Substitution energy, change in volume per atom and gap between filled and empty levels, silicon-doped crystals that contain sulfur

12 silicon-doped crystals that contain sulfur. Columns: substitution energy, change in volume per atom and gap between filled and empty levels. Values calculated with r2SCAN, run in the unnamed plane-wave code.

```
crystal    crystal structure                                                              defect  substitution energy (eV)  change in volume (%)  gap between filled and empty levels (eV)
ZnCu2GeS4              I-42m                                          Si-doped, cell of 40 atoms                      -0.9                  -0.7                                      0.90
Cu2HgGeS4             Pmn2_1                                          Si-doped, cell of 32 atoms                      -0.9                  -0.9                                      0.46
PtS                 P4_2/mmc                                          Si-doped, cell of 32 atoms                       2.0                   0.3                                      0.02
InAg2BiS4             Pmn2_1                                          Si-doped, cell of 32 atoms                       0.4                  -1.8                                      0.00
GeS2                   I-42d                                          Si-doped, cell of 48 atoms                      -1.0                  -0.5                                      2.97
Ag5PS4Cl2               Amm2                                          Si-doped, cell of 48 atoms                      -0.6                   0.0                                      0.00
SnS2                   Fd-3m                                          Si-doped, cell of 24 atoms                       0.0                  -3.0                                      1.32
ZnS                      R3m                                          Si-doped, cell of 30 atoms                       3.4                   0.7                                      1.47
CuIrGeS4                Imma                                          Si-doped, cell of 28 atoms                      -0.9                  -1.1                                      0.86
In2CS                   P3m1  Si-doped, +1% biaxial strain in the (0001) plane, cell of 36 atoms                       1.1                  -0.4                                      0.00
Y2CS                    R-3m                                          Si-doped, cell of 28 atoms                       0.8                   3.4                                      0.00
CdS              zinc blende                                          Si-doped, cell of 32 atoms                       2.8                   0.2                                      0.75
```

The 4 crystals that contain germanium average 1.30 eV in gap between filled and empty levels. The others average 0.45 eV. The table gives no clear link between substitution energy and gap between filled and empty levels.

All defects are neutral, and defect energies are given for exchange of atoms with the pure elements.